Calculated ionisation energy and mean nearest-neighbour distance of films that contain antimony

Calculations with PBEsol in VASP 6.6.1 supplied the ionisation energy and mean nearest-neighbour distance shown below for 9 films that contain antimony.

| crystal | crystal structure | film | ionisation energy (eV) | mean nearest-neighbour distance (Å) |
|---|---|---|---|---|
| Al3SbAsP(010) | Cm | 4.1 Å | 5.578 | 2.380 |
| AlGaSbP(11-20) | P3m1 | 8.2 Å | 5.070 | 2.416 |
| AlInSbP(11-20) | R3m | 4.2 Å | 5.379 | 2.455 |
| Ga2In3Sb2As3(11-20) | R3m | 8.6 Å | 4.768 | 2.576 |
| Ga2InSb2As(11-20) | P3m1 | 6.5 Å | 4.745 | 2.596 |
| In2SbP(11-20) | R3m | 8.8 Å | 4.862 | 2.605 |
| PtSb2(001) | Pa-3 | 12.9 Å | 4.625 | 2.626 |
| GaIn2Sb2As(11-20) | P3m1 | 6.6 Å | 4.699 | 2.645 |
| BiSbTe2Se(010) | Cm | 6.4 Å | 4.576 | 2.793 |

No crystal in the table exceeds the ionisation energy of Al3SbAsP(010), which is 5.578 eV, and none falls below that of BiSbTe2Se(010), which is 4.576 eV. There is a general tendency for the ionisation energy to be lower in crystals with a larger mean nearest-neighbour distance.

One exception is AlInSbP(11-20): its mean nearest-neighbour distance of 2.455 Å is larger than the 2.416 Å of AlGaSbP(11-20), but its ionisation energy, 5.379 eV, is higher than that of AlGaSbP(11-20), 5.070 eV. Splitting the table gives a mean ionisation energy of 5.342 eV for the 3 crystals that contain aluminium and of 4.713 eV for all others.